Crystals that contain nitrogen, calculated band gaps

Calculations with SCAN in VASP gave band gaps for 12 crystals that contain nitrogen, as tabulated below. The calculations used structures previously relaxed with PBE. Mean atomic mass comes directly from the chemical formula, not from the calculations.

| crystal | structure | band gap (eV) | mean atomic mass (u) |
|---|---|---|---|
| TiMo3N4 | P2/m | 0.00 | 49 |
| ZrWN2 | R-3m | 0.00 | 76 |
| Y6GaInN8 | C2/m | 1.27 | 52 |
| GaInAsN | P3m1 | 0.00 | 68 |
| YSc4AlInN7 | Imm2 | 1.09 | 36 |
| HfMo2N3 | Cm | 0.00 | 69 |
| Al2Ga3InN6 | P3m1 | 1.34 | 38 |
| Y2Al5BN8 | P3m1 | 1.80 | 27 |
| YAl2InN4 | Pmm2 | 0.80 | 39 |
| Sc3AlN4 | Pm | 1.42 | 27 |
| ScGa2InN4 | Pmmm | 0.00 | 44 |
| Sc3GaN4 | Cm | 1.68 | 33 |

The 5 entries that contain aluminium have an average band gap of 1.29 eV, compared with 0.42 eV for all other entries. In most pairs of crystals, the one with the larger band gap has the lower mean atomic mass. Compare Y6GaInN8 and YAl2InN4: Y6GaInN8 has the larger band gap (1.27 eV, 0.80 eV), yet its mean atomic mass of 52 u is higher than that of YAl2InN4, 39 u.